# Young's modulus, Debye temperature, Poisson's ratio and density calculated for crystals that contain caesium

The values in the table were obtained from PET-MAD-S 1.6 calculations in UPET and cover the Young's modulus, Debye temperature, Poisson's ratio and density of 18 crystals that contain caesium.

| crystal | structure | Young's modulus (GPa) | elastic Debye temperature (K) | Poisson's ratio | density (g/cm³) |
|---|---|---|---|---|---|
| Cs4Au4I3Br9 | Amm2 | 14.24 | 99.0 | 0.3421 | 5.493 |
| Cs4LiAgBi2 | Amm2 | 14.54 | 99.7 | 0.2959 | 4.960 |
| Cs4LiAgBi2 | C2/m | 14.82 | 100.6 | 0.2953 | 4.976 |
| CsPbI3 | P4/mbm | 17.40 | 105.9 | 0.3190 | 4.864 |
| CsSrBrCl2 | P4mm | 21.25 | 157.8 | 0.2946 | 3.174 |
| CsPbBr3 | cubic perovskite | 21.98 | 129.3 | 0.3159 | 4.600 |
| Cs2Na2TeS | P4mm | 25.75 | 167.0 | 0.2671 | 3.749 |
| Cs2Pd2PtS4 | Fmmm | 27.39 | 153.1 | 0.3196 | 5.439 |
| Cs2LaYZn2Te6 | C2/m | 27.91 | 146.0 | 0.2500 | 5.063 |
| Cs3RbF4 | Pm-3m | 30.94 | 183.5 | 0.2949 | 4.447 |
| CsRbF2 | R-3m | 31.72 | 192.0 | 0.3011 | 4.320 |
| CsRb3F4 | Pm-3m | 33.77 | 206.8 | 0.2954 | 4.083 |
| CsRbHfF6 | P3m1 | 34.27 | 202.3 | 0.2917 | 5.156 |
| CsCdCl3 | cubic perovskite | 43.57 | 221.7 | 0.2851 | 4.024 |
| CsSrF3 | cubic perovskite | 56.35 | 270.2 | 0.2856 | 4.264 |
| Cs2CdPbF6 | Fm-3m | 57.02 | 237.2 | 0.3157 | 5.803 |
| Cs2MgZnF6 | Fm-3m | 92.22 | 352.3 | 0.2926 | 5.250 |
| CsRbMg2F6 | P4/mmm | 111.62 | 431.7 | 0.2483 | 4.494 |

Across the table, the Debye temperature was generally higher for crystals whose Young's modulus was higher. The tendency did not hold for Cs2LaYZn2Te6 and CsSrBrCl2. Although the Young's modulus of Cs2LaYZn2Te6 was higher (27.91 GPa, compared with 21.25 GPa), its Debye temperature came out lower (146.0 K, compared with 157.8 K).

It should be kept in mind that calculations of this kind do not establish that every crystal here can be made. Some are known only on paper.